The table lists the density and volume per atom of 13 crystals of two elements, calculated with HSE06 in the unnamed code. We obtain the mean atomic mass from the formula, not from the calculations.

```
crystal   structure  density (g/cm³)  mean atomic mass (u)  volume per atom (Å³)
AuBi      NiAs type             13.2                   203                 25.55
Ta4Nb          I4/m             15.0                   163                 18.08
CdPd      CsCl type             10.6                   109                 17.18
TaP          I4_1md             11.3                   106                 15.59
Ga2Ru          Fddd              9.5                    80                 13.95
Cu5Sn           R32              8.9                    73                 13.61
Zr3O           R-3c              6.7                    72                 17.83
Ti3In    Cu3Au type              6.0                    65                 17.86
V3Ru           Cmcm              8.1                    63                 12.94
Ti5Se4         I4/m              5.8                    62                 17.77
VCu3           Pmmn              8.3                    60                 12.09
WO3            Pbcn              7.0                    58                 13.79
SiC          P6_3mc              3.2                    20                 10.28
```

SiC shows the smallest volume per atom, 10.28 Å³, and AuBi the largest, 25.55 Å³. Crystals with a larger volume per atom mostly have a higher mean atomic mass as well.

Compare Ti3In with TaP: Ti3In has the larger volume per atom (17.86 Å³ versus 15.59 Å³) but the lower mean atomic mass (65 u versus 106 u). Ti5Se4 and Cu5Sn also break the tendency: Ti5Se4 has the larger volume per atom (17.77 Å³ against 13.61 Å³), yet its mean atomic mass is lower than that of Cu5Sn (62 u against 73 u). Nearly equal volumes per atom, 18.08 Å³ for Ta4Nb and 17.86 Å³ for Ti3In, come with mean atomic masses that differ clearly, 163 u and 65 u.